Table of minimum optical phonon frequency and volume per atom for crystals of space group Fm-3m

The following table gives the minimum optical phonon frequency and volume per atom for 12 crystals of space group Fm-3m. The values are results of PET-OMat-S calculations run in UPET. Mean atomic masses are also listed. They follow from the formula of each crystal rather than from the calculations.

```
crystal    min. optical phonon at Γ (cm⁻¹)  volume per atom (Å³)  mean atomic mass (u)
MgZnAg2H6                          −855.20                 10.29                    31
MnPd6O8                            −254.45                 12.08                    55
TiNiF6                              −37.03                 14.81                    28
HfNiF6                               18.65                 16.24                    44
Na3Bi                                67.33                 28.67                    69
Na3In                                79.21                 30.19                    46
Ba2ScNbO6                            97.07                 14.47                    51
Ba2VSbO6                            118.14                 13.88                    54
Ba2TaFeO6                           119.30                 13.79                    61
Ru3Si                               138.67                 13.65                    83
WMo3                                165.71                 15.89                   118
Cr3Si                               182.81                 11.78                    46
```

The largest volume per atom in the table belongs to Na3In (30.19 Å³), whereas the smallest volume per atom is found for MgZnAg2H6 (10.29 Å³). For the crystals considered here, the volume per atom and the mean atomic mass vary largely independently of each other.

The phonon frequencies are listed in the table, where imaginary values are reported as negative numbers. Any such value implies that the structure is unstable in this configuration.